This section reports minimum optical phonon frequency and transverse speed of sound of 12 crystals of space group Pmc2_1, computed with MACE-MPA-0 in MACE. The mean atomic mass is not a calculated quantity. It follows directly from the chemical formula.

| crystal | mean atomic mass (u) | min. optical phonon at Γ (cm⁻¹) | transverse speed of sound (km/s) |
|---|---|---|---|
| ScTaGa2Pt2 | 125.92 | 59.13 | 2.128 |
| TaWSi2 | 105.24 | 48.69 | 2.572 |
| ScTaGa2Pd2 | 96.37 | 66.77 | 2.139 |
| ZrWSi2 | 82.81 | 39.33 | 2.554 |
| ScTaGa2Ni2 | 80.46 | 44.23 | 2.295 |
| CoPtSi2 | 77.55 | 71.52 | 2.977 |
| NiRuGe2 | 76.26 | 96.52 | 2.834 |
| MgZnSe2 | 61.91 | 46.48 | 2.202 |
| TaGaO4 | 52.44 | 27.30 | 2.522 |
| FeMoB2 | 43.35 | 111.13 | 4.124 |
| YNbO4 | 40.97 | 84.01 | 3.163 |
| SrSc2ZrO6 | 36.48 | 99.97 | 3.809 |

There is a tendency for the minimum optical phonon frequency to be higher in crystals whose transverse speed of sound is higher, with some exceptions. ZrWSi2 and ScTaGa2Pt2 do not follow this tendency. ZrWSi2 has the higher transverse speed of sound (2.554 km/s against 2.128 km/s), but its minimum optical phonon frequency (39.33 cm⁻¹) is lower than that of ScTaGa2Pt2 (59.13 cm⁻¹). Along the series ScTaGa2Ni2 44.23 cm⁻¹, ScTaGa2Pd2 66.77 cm⁻¹, ScTaGa2Pt2 59.13 cm⁻¹, the minimum optical phonon frequency rises at some steps and falls at others. At the upper end of the minimum optical phonon frequency range is FeMoB2 with 111.13 cm⁻¹. At the lower end is TaGaO4 with 27.30 cm⁻¹. A mean minimum optical phonon frequency of 49.22 cm⁻¹ is found for the 5 crystals that contain tantalum, and one of 78.42 cm⁻¹ for the rest.